Calculated density and volume per atom for crystals of two elements

This page collects the density and volume per atom of 7 crystals of two elements, as calculated with PBEsol in VASP. Unlike the other columns, the mean atomic mass comes straight from the formula rather than from the calculations.

| crystal | structure | density (g/cm³) | volume per atom (Å³) | mean atomic mass (u) |
|---|---|---|---|---|
| ReMo4 | C2/m | 12.460 | 15.2 | 114.0 |
| MgZr3 | Pm-3n | 5.644 | 21.9 | 74.5 |
| YMg2 | P6_3/mmc | 3.004 | 25.3 | 45.8 |
| NiIr | R-3m | 16.734 | 12.4 | 125.5 |
| Ni5Pt | P-3m1 | 11.810 | 11.4 | 81.4 |
| Al9Rh2 | P2_1/c | 4.253 | 15.9 | 40.8 |
| CoNi | CsCl type | 9.284 | 10.5 | 58.8 |

The mean atomic mass and the density go roughly together in this table, in that a higher mean atomic mass usually comes with a higher density. One exception is MgZr3 against CoNi: MgZr3 has the higher mean atomic mass (74.5 u against 58.8 u), yet its density is lower, at 5.644 g/cm³ compared with 9.284 g/cm³. Although the atoms of MgZr3 are heavier, it is the less dense of the two because they take up more room (21.9 Å³ per atom against 10.5 Å³ for CoNi). The mean density is 12.609 g/cm³ for the 3 crystals that contain nickel and 6.340 g/cm³ for all the others. The density ranges from 3.004 g/cm³ for YMg2 up to 16.734 g/cm³ for NiIr.